### Crystals of the NiAs type and their density of states near the Fermi level and Fermi velocity

The table lists 6 crystals of the NiAs type. For each, it gives the density of states near the Fermi level and Fermi velocity. All values were calculated with revTPSS in VASP. These calculations used fixed structures. They had been relaxed earlier with PBEsol.

```json
[
  {"crystal": "MnSb", "DOS within 0.2 eV of the Fermi level (states/eV per atom)": 0.57, "mean Fermi velocity (×10⁵ m/s)": 4.05},
  {"crystal": "InSe", "DOS within 0.2 eV of the Fermi level (states/eV per atom)": 0.33, "mean Fermi velocity (×10⁵ m/s)": 7.85},
  {"crystal": "CoCu", "DOS within 0.2 eV of the Fermi level (states/eV per atom)": 0.72, "mean Fermi velocity (×10⁵ m/s)": 4.06},
  {"crystal": "MnBi", "DOS within 0.2 eV of the Fermi level (states/eV per atom)": 0.44, "mean Fermi velocity (×10⁵ m/s)": 5.79},
  {"crystal": "MnAs", "DOS within 0.2 eV of the Fermi level (states/eV per atom)": 0.63, "mean Fermi velocity (×10⁵ m/s)": 3.60},
  {"crystal": "MoP", "DOS within 0.2 eV of the Fermi level (states/eV per atom)": 0.42, "mean Fermi velocity (×10⁵ m/s)": 6.01}
]
```

The top value of the Fermi velocity belongs to InSe: 7.85 ×10⁵ m/s. The bottom value belongs to MnAs: 3.60 ×10⁵ m/s. A higher density of states near the Fermi level mostly goes with a lower Fermi velocity. The link is not strict. CoCu and MnSb break this trend. CoCu has the higher density of states near the Fermi level of the two, 0.72 states/eV per atom against 0.57 states/eV per atom. Yet its Fermi velocity is higher: 4.06 ×10⁵ m/s against 4.05 ×10⁵ m/s. One element moves down its group in MnAs 3.60 ×10⁵ m/s, MnSb 4.05 ×10⁵ m/s, MnBi 5.79 ×10⁵ m/s. Each step raises the Fermi velocity.